Defect formation energy and maximum gap near the Fermi level of point defects in crystals that contain sodium

For 7 point defects in crystals that contain sodium, the defect formation energy and maximum gap near the Fermi level were calculated with PBEsol using GPAW, and the results are collected in the table below.

```
crystal	crystal structure	defect	defect formation energy (eV)	max. gap near the Fermi level (eV)
NaCuSe	P4/nmm	Se vacancy, cell of 23 atoms	2.64	0.83
Na6LiAgS4	C2/m	S vacancy (next to 1 Li), cell of 23 atoms	3.93	1.31
Na2SO4	Cmcm	Na vacancy (6-fold site), cell of 27 atoms	4.80	5.26
NaI	rock salt	H interstitial, cell of 33 atoms	2.14	1.41
NaCoO2	R-3m	Na vacancy, cell of 27 atoms	1.52	0.76
K2Na3F5	R-3m	F vacancy (site 2 of 3), cell of 29 atoms	6.40	4.90
Na3AlP2	Ibam	Na interstitial, cell of 25 atoms	1.00	1.28
```

On the whole, the maximum gap near the Fermi level is larger where the defect formation energy is higher. The trend does not hold everywhere. Compare the Se vacancy in NaCuSe and the H interstitial in NaI, with a defect formation energy of 2.64 eV and 2.14 eV respectively. Although the Se vacancy in NaCuSe has the higher defect formation energy, its maximum gap near the Fermi level of 0.83 eV is smaller than the 1.41 eV found for the H interstitial in NaI. Each defect is neutral, and its energy is calculated with the pure elements as the source or sink of atoms.